# Results for crystals that contain aluminium: volume per atom, minimum direct gap and formation energy

The following table holds results for 13 crystals that contain aluminium, namely their volume per atom, minimum direct gap and formation energy. These were computed with SCAN in VASP. No calculation is involved in the mean atomic mass, which is obtained from the formula.

```
crystal    structure  volume per atom (Å³)  mean atomic mass (u)  minimum direct gap (eV)  formation energy (eV/atom)
Al2CdSe4      spinel                  22.8                  68.9                      2.0                       -0.89
AlIn5P6        P-4m2                  24.6                  65.6                      1.3                       -0.39
AlPSe4           I-4                  26.5                  62.3                      2.0                       -0.46
AlGaInP3        Imm2                  21.9                  50.7                      1.8                       -0.49
InAlN2          R-3m                  10.4                  42.5                      2.9                       -0.56
InAlN2         P-4m2                  12.7                  42.5                      1.5                       -0.82
AlPS4            I-4                  22.5                  31.0                      3.1                       -0.72
AlGaO3           R3m                   9.5                  28.9                      3.8                       -2.72
AlGaO3        I4/mcm                   9.3                  28.9                      1.0                       -2.28
CaZrAl2O6        R32                   9.8                  28.1                      4.2                       -3.46
GaAl3N4         R-3m                   8.5                  25.8                      4.6                       -1.18
ScAlO3        I4/mcm                   9.3                  24.0                      3.2                       -3.49
AlH2F         P4/mmm                  10.2                  12.0                      4.5                       -1.31
```

Looking at the volume per atom column, AlPSe4 comes out on top with 26.5 Å³ and GaAl3N4 at the bottom with 8.5 Å³. Across most of the table, the crystals with a larger volume per atom are also the ones with a higher mean atomic mass. One exception is AlH2F compared with AlGaO3 (I4/mcm): its volume per atom is larger, 10.2 Å³ against 9.3 Å³, but its mean atomic mass of 12.0 u is lower than the 28.9 u of AlGaO3 (I4/mcm).